# Elastic constant C44 and shear modulus of crystals of three elements

The table that follows gathers 12 crystals of three elements together with their elastic constant C44 and shear modulus. The values are not measured but calculated, with SevenNet-l3i5 as implemented in SevenNet.

<table>
<tr><th>crystal</th><th>structure</th><th>C44 (GPa)</th><th>shear modulus (GPa)</th></tr>
<tr><td>Tl3BiSe3</td><td>R3m</td><td>2.7</td><td>3.4</td></tr>
<tr><td>NaAu2N</td><td>P4/mmm</td><td>4.6</td><td>18.4</td></tr>
<tr><td>SrRuSe3</td><td>cubic perovskite</td><td>7.3</td><td>4.5</td></tr>
<tr><td>MgSnP2</td><td>P3m1</td><td>19.1</td><td>21.4</td></tr>
<tr><td>Cu9AuSn2</td><td>P3m1</td><td>19.2</td><td>15.7</td></tr>
<tr><td>Co2IrSi6</td><td>P-3m1</td><td>29.5</td><td>19.5</td></tr>
<tr><td>ThTeO</td><td>P4/nmm</td><td>42.7</td><td>35.5</td></tr>
<tr><td>Sr4CaO5</td><td>I4/m</td><td>53.7</td><td>56.6</td></tr>
<tr><td>NbWC</td><td>R3m</td><td>62.3</td><td>61.0</td></tr>
<tr><td>Ca3ZnO4</td><td>P4/mmm</td><td>68.8</td><td>67.7</td></tr>
<tr><td>InB3N4</td><td>P3m1</td><td>74.1</td><td>121.5</td></tr>
<tr><td>AlFe2Mo</td><td>Heusler</td><td>78.0</td><td>53.3</td></tr>
</table>

No crystal in the table exceeds InB3N4 in shear modulus (121.5 GPa), and none falls below Tl3BiSe3 (3.4 GPa). By and large, elastic constant C44 and shear modulus move in the same direction in this table. Consider AlFe2Mo and NbWC. The elastic constant C44 is 78.0 GPa for AlFe2Mo and 62.3 GPa for NbWC, so AlFe2Mo has the higher elastic constant C44. Its shear modulus, however, is lower: 53.3 GPa, as against 61.0 GPa.